## Computed minimum direct gaps for a set of crystals of two elements

This entry collects the minimum direct gaps of 13 crystals of two elements. The values are results of LDA calculations performed with Elk 10.4.9. The crystal structures had previously been relaxed with PBEsol, and these calculations were made on the relaxed structures. The column of mean atomic mass is derived from the chemical formulae rather than from the calculations.

| crystal | minimum direct gap (eV) | mean atomic mass (u) |
|---|---|---|
| BN (zinc blende) | 8.72 | 12.41 |
| MgO (Pm-3n) | 2.80 | 20.15 |
| KCl (rock salt) | 4.79 | 37.27 |
| NaF (rock salt) | 5.98 | 20.99 |
| CaSe (rock salt) | 2.79 | 59.52 |
| GeTe (rock salt) | 0.24 | 100.11 |
| Cs2O (R-3m) | 1.40 | 93.94 |
| NbN (I4_1md) | 0.63 | 53.46 |
| ZnTe (P6_3mc) | 1.11 | 96.49 |
| AlAs (zinc blende) | 1.77 | 50.95 |
| Cs2Pt (P6_3/mmc) | 1.87 | 153.63 |
| AlP (zinc blende) | 3.05 | 28.98 |
| AlN (zinc blende) | 4.11 | 20.49 |

The values of minimum direct gap lie between 0.24 eV, found for GeTe, and 8.72 eV, found for BN. Taken as a whole, the table shows a lower mean atomic mass for crystals whose minimum direct gap is larger. The tendency does not hold for Cs2Pt and NbN. With a minimum direct gap of 1.87 eV, Cs2Pt lies above NbN at 0.63 eV, yet the mean atomic mass of Cs2Pt is higher, with 153.63 u against 53.46 u. The minimum direct gap decreases at every step of the series AlN 4.11 eV, AlP 3.05 eV, AlAs 1.77 eV, in which a single element is replaced by the next one down its group.